## Table of density and mean nearest-neighbour distance, crystals that contain nickel

This table holds calculated density and mean nearest-neighbour distance for 16 crystals that contain nickel. The method was PBEsol, and the program was GPAW 26.7.0. These results say nothing about whether each crystal can be made. Some of the crystals are only known on paper.

```
crystal               structure  density (g/cm³)  mean nearest-neighbour distance (Å)
CaNiH3         cubic perovskite            4.002                                 1.89
NiPdSi2                  Pmn2_1            6.904                                 2.34
TiNiSi4                    R-3m            4.177                                 2.36
NiIrSi4                    R-3m            7.063                                 2.37
V6NiSi                     Pm-3            6.505                                 2.38
NiPtS2                    P-3m1            9.125                                 2.42
Ni3Si                Cu3Au type            8.142                                 2.45
Fe6NiPt                  P4/mmm           10.265                                 2.48
NiGe                       R-3m            8.517                                 2.48
NbNi4                      I4/m            9.359                                 2.49
LiNi3Cu3Sn                 Amm2            8.401                                 2.51
Ni3AuSn4                   P2/m            9.770                                 2.55
ZrTi3Ni4Sn4               P-43m            7.558                                 2.55
NiCu3Ag2                   C2/m            9.859                                 2.58
InNi2Au2Pd2Ge              P3m1           12.331                                 2.58
ZrInNi2                 Heusler            8.908                                 2.70
```

In most cases, where the mean nearest-neighbour distance is larger, the density is higher. The trend fails for ZrTi3Ni4Sn4 against NiPtS2. Mean nearest-neighbour distance: 2.55 Å and 2.42 Å. Density: 7.558 g/cm³ and 9.125 g/cm³. The density of ZrTi3Ni4Sn4 is lower despite the larger mean nearest-neighbour distance. ZrTi3Ni4Sn4 and InNi2Au2Pd2Ge have nearly the same mean nearest-neighbour distance, 2.55 Å and 2.58 Å. Their density differs clearly: 7.558 g/cm³ against 12.331 g/cm³. The mean nearest-neighbour distance is largest for ZrInNi2 and smallest for CaNiH3. The two values are 2.70 Å and 1.89 Å.